# Volume per atom and band gap of crystals of three elements

Calculated values of volume per atom and band gap for 10 crystals of three elements follow. Method: r2SCAN, program: VASP.

```
crystal,structure,volume per atom (Å³),band gap (eV)
H7ClO3,Cc,9.52,5.9
MgBe3S4,P-43m,16.39,3.7
Ag2BrCl,R-3m,22.75,1.3
In4Bi3P,P-43m,34.98,0.0
Sr2MgAl3,P6_3/mmc,25.12,0.0
Mg3ZnTe4,I4/mmm,25.69,0.0
ZrCo3B2,P6/mmm,10.15,0.0
Ga4SbP3,Pmm2,22.16,0.8
Ga4As3P,P-43m,22.09,1.3
Si5CN8,Pm,9.71,2.3
```

As a rule, the entries with larger volumes per atom show smaller band gaps. Counterexample: Ag2BrCl, volume per atom 22.75 Å³, band gap 1.3 eV, against ZrCo3B2, volume per atom 10.15 Å³, band gap 0.0 eV. The volume per atom is larger for Ag2BrCl, the band gap larger.